Calculated density, band gap and lattice parameter a of crystals with the half-Heusler structure

Here we collect 12 crystals with the half-Heusler structure. For each one the table gives the density, band gap and lattice parameter a, calculated with SCAN using GPAW 26.7.0.

| crystal | density (g/cm³) | band gap (eV) | a (Å) |
|---|---|---|---|
| LiMgSn | 3.843 | 0.0 | 6.3758 |
| YNiSb | 7.198 | 0.4 | 6.2874 |
| TiInAu | 9.814 | 0.7 | 6.2438 |
| TiIrSb | 10.673 | 1.1 | 6.0840 |
| ZrIrAs | 10.636 | 0.5 | 6.0714 |
| HfIrAs | 13.454 | 0.0 | 6.0368 |
| HfNiSn | 10.762 | 0.5 | 6.0336 |
| TiCoBi | 9.978 | 1.1 | 5.9459 |
| TiIrAs | 10.430 | 0.9 | 5.8539 |
| TiCoSb | 7.710 | 1.2 | 5.8176 |
| TiCoAs | 7.071 | 1.6 | 5.5472 |
| TiCoP | 5.771 | 1.7 | 5.4125 |

LiMgSn comes out on top in lattice parameter a, at 6.3758 Å, while TiCoP sits at the bottom with 5.4125 Å. On the whole, a larger band gap goes with a smaller lattice parameter a in this table. Expect some exceptions. The tendency does not hold for TiInAu and HfIrAs. The band gap of TiInAu is 0.7 eV and that of HfIrAs is 0.0 eV, but the lattice parameter a of TiInAu (6.2438 Å) is larger than that of HfIrAs (6.0368 Å). Crystals that contain cobalt (4 of them) have a mean lattice parameter a of 5.6808 Å, whereas the other crystals average 6.1233 Å.